Minimum direct gaps of crystals of space group R3

We ran PBEsol calculations in Quantum ESPRESSO for 9 crystals of space group R3. The table shows the resulting minimum direct gaps. The column with mean atomic mass needs no calculation. The formula fixes it.

| crystal | mean atomic mass (u) | minimum direct gap (eV) |
|---|---|---|
| Mg2ZrTiO6 | 28.4 | 3.879 |
| ScAl2Ga5O12 | 32.0 | 3.576 |
| YAl2Ga5O12 | 34.2 | 3.280 |
| LaAl2Ga5O12 | 36.7 | 2.723 |
| Cd2SiGeO6 | 42.2 | 2.131 |
| Sc3BiO6 | 44.0 | 3.006 |
| Y2GaInO6 | 45.8 | 2.999 |
| Al4GaBi3O12 | 49.8 | 2.610 |
| ZnCdSn2O6 | 51.1 | 1.320 |

Mg2ZrTiO6 has the largest minimum direct gap, at 3.879 eV. ZnCdSn2O6 has the smallest minimum direct gap, at 1.320 eV. Where the mean atomic mass is higher, the minimum direct gap is usually smaller. Sc3BiO6 is an exception. Its mean atomic mass is higher than that of LaAl2Ga5O12 (44.0 u against 36.7 u), but its minimum direct gap is larger (3.006 eV against 2.723 eV). Replacing one element by the next in its group lowers the minimum direct gap each time (ScAl2Ga5O12 3.576 eV, YAl2Ga5O12 3.280 eV, LaAl2Ga5O12 2.723 eV).